**Calculated volume per atom, Young's modulus and bulk modulus of crystals that contain strontium**

The table below lists 13 crystals that contain strontium with their volume per atom, Young's modulus and bulk modulus, all calculated with MACE-MPA-0 in MACE.

```
crystal        structure  volume per atom (Å³)  Young's modulus (GPa)  bulk modulus (GPa)
SrZrAl2O6         P4/mmm                10.315                    304              181.88
Sr2HfTiO6         P4/mmm                13.275                    253              167.81
Sr2TiRuO6          Fm-3m                12.495                    180              160.99
Sr4Ti2NbSnO12     I4/mmm                13.020                    234              160.19
BaSrHfGeO6         F-43m                13.069                    246              159.41
Sr3ZrTiRuO9         P3m1                13.194                    192              151.48
Sr2HfPbO6           C2/m                14.536                    173              142.38
Sr2MgOsO6          Fm-3m                12.696                    175              122.60
SrPbO3              Cmcm                14.995                    131              104.93
SrNbAsO6            P312                14.075                    105               93.14
Sr2TiRuS6           I4/m                20.796                     81               83.29
SrHf2PbS6           Amm2                23.810                     68               53.13
BaSrIn2As2            Pm                31.237                     53               34.75
```

There is a tendency for the Young's modulus to be higher where the bulk modulus is higher. The trend breaks for Sr2TiRuO6 and BaSrHfGeO6. Although Sr2TiRuO6 has the higher bulk modulus of the two (160.99 GPa and 159.41 GPa), its Young's modulus is lower, at 180 GPa against 246 GPa. The 10 crystals that contain oxygen have a mean Young's modulus of 199 GPa, against 67 GPa for the rest.